Log entry: distance to the site's neighbours and change in volume per atom of lithium-doped crystals

This entry collects 10 lithium-doped crystals. For each one I list the distance to the site's neighbours and change in volume per atom, calculated in the unnamed plane-wave code at the PBEsol level.

```
crystal	crystal structure	defect	mean distance to neighbours (Å)	change in volume (%)
In4CuAg	I422	Li-doped, cell of 24 atoms	2.89	1.069
ZrTiCu2	Cm	Li-doped, cell of 24 atoms	2.75	0.467
Al6Cu5Ir	Pmmm	Li-doped, cell of 24 atoms	2.74	0.454
PtS	P4_2/mmc	Li-doped, cell of 32 atoms	2.36	0.150
MgS	P6_3mc	Li-doped, cell of 48 atoms	2.43	-0.216
GaAs	wurtzite	Li-doped, cell of 36 atoms	2.44	-0.261
Cs4CdAsP	R3m	Li-doped, cell of 28 atoms	2.40	-0.914
Cu2ZnSnSe4	I-4	Li-doped, cell of 40 atoms	2.49	-1.496
SnS2	Fd-3m	Li-doped, cell of 24 atoms	2.62	-1.716
Pb7Te2S5	C2/m	Li-doped, cell of 28 atoms	2.93	-2.205
```

The change in volume per atom runs from -2.205 % for Li-doped Pb7Te2S5 up to 1.069 % for Li-doped In4CuAg. The change in volume per atom does not follow the distance to the site's neighbours in any obvious way here.